**Calculated minimum direct gaps of crystals that contain tin**

Calculations with TASK in GPAW gave the minimum direct gaps shown here. The set covers 8 crystals that contain tin. A note on structures. These were relaxed with r2SCAN before the calculations here. The mean atomic mass is listed for reference. It was not computed. It is fixed by the formula.

| crystal | mean atomic mass (u) | minimum direct gap (eV) |
|---|---|---|
| MgHgSn2As4 (I-4) | 95 | 0.67 |
| Hf2SnPbO6 (Amm2) | 78 | 3.74 |
| Ba3TiSn2O9 (P-3m1) | 56 | 3.90 |
| Cu2ZnSnS4 (I-4) | 55 | 0.87 |
| NiSnO3 (R-3) | 45 | 2.26 |
| MnSnO3 (R-3) | 44 | 1.95 |
| GeSnO4 (Pnc2) | 43 | 2.97 |
| MgCdGeSnO6 (R3) | 42 | 3.11 |

- For Ba3TiSn2O9 the minimum direct gap is 3.90 eV. No crystal in the table goes above that. For MgHgSn2As4 it is 0.67 eV, and none goes below.
- Now compare mean atomic mass and minimum direct gap. In this table there is no clear relation between them.
- Ba3TiSn2O9 and Cu2ZnSnS4 have nearly equal mean atomic mass, 56 u and 55 u. Yet for Ba3TiSn2O9 the minimum direct gap is 3.90 eV, and for Cu2ZnSnS4 it is 0.87 eV.

Not all of these crystals may be possible to make. Calculations of this kind do not show it, and some exist only on paper.